## Crystals of space group I-4: band gaps

The numbers below are calculated, not measured: band gaps for 9 crystals of space group I-4, obtained with LDA in SIESTA. The crystal structures were relaxed beforehand with PBEsol, not with the method used for these values. The mean atomic mass is listed for reference. It is fixed by the composition, not computed. Not every crystal in this list can necessarily be made. Calculations of this kind cannot show that, and some of the entries exist only on paper.

| crystal | mean atomic mass (u) | band gap (eV) |
|---|---|---|
| TaWSi2C4 | 58.63 | 0.00 |
| ZnAu2SnSe4 | 111.74 | 0.00 |
| Ga2CdTe4 | 108.89 | 1.06 |
| Ga2CdSe4 | 81.11 | 1.34 |
| Al2CdTe4 | 96.68 | 1.72 |
| Si5CN8 | 18.89 | 2.14 |
| Ga2CdS4 | 54.30 | 2.25 |
| ZrSi2GeO8 | 29.00 | 2.26 |
| Mg2SiSnN4 | 31.43 | 2.29 |

A clean example is Ga2CdS4 2.25 eV, Ga2CdSe4 1.34 eV, Ga2CdTe4 1.06 eV: one element runs down its group and the band gap decreases steadily. As a rough rule, crystals with a larger band gap here tend to have a lower mean atomic mass, though not in every case. Al2CdTe4 and TaWSi2C4 go against the trend. The band gap is larger for Al2CdTe4 (1.72 eV versus 0.00 eV), but the mean atomic mass of Al2CdTe4 (96.68 u) is higher than that of TaWSi2C4 (58.63 u).